This memo covers 8 point defects in crystals that contain oxygen. For each, maximum gap near the Fermi level and maximum atomic spin moment were calculated with r2SCAN, using GPAW.

<table>
<tr><th>crystal</th><th>crystal structure</th><th>defect</th><th>max. gap near the Fermi level (eV)</th><th>max. spin moment of an atom (μB)</th></tr>
<tr><td>HfVO4</td><td>Pmn2_1</td><td>V-on-Hf antisite, cell of 24 atoms</td><td>0.759</td><td>1.404</td></tr>
<tr><td>ZrHf2TiO8</td><td>I-4</td><td>Nb-doped, cell of 24 atoms</td><td>3.088</td><td>0.699</td></tr>
<tr><td>RhBO3</td><td>R-3c</td><td>Pt-doped, cell of 40 atoms</td><td>1.091</td><td>0.516</td></tr>
<tr><td>YInO3</td><td>R32</td><td>In vacancy, cell of 29 atoms</td><td>2.602</td><td>0.347</td></tr>
<tr><td>Al2O3</td><td>C2/m</td><td>Ge-doped, cell of 30 atoms</td><td>2.963</td><td>0.302</td></tr>
<tr><td>MgZnO2</td><td>R3m</td><td>Zn vacancy, cell of 27 atoms</td><td>2.450</td><td>0.214</td></tr>
<tr><td>SiO2</td><td>P4_12_12</td><td>12.5% Sb</td><td>3.068</td><td>0.201</td></tr>
<tr><td>SrTiO3</td><td>cubic perovskite</td><td>Sr vacancy, cell of 34 atoms</td><td>2.208</td><td>0.082</td></tr>
</table>

The maximum gap near the Fermi level does not follow the maximum atomic spin moment in any clear way in this set. The V-on-Hf antisite in HfVO4 has the largest maximum atomic spin moment in the table, at 1.404 μB. The Sr vacancy in SrTiO3 has the smallest, at 0.082 μB.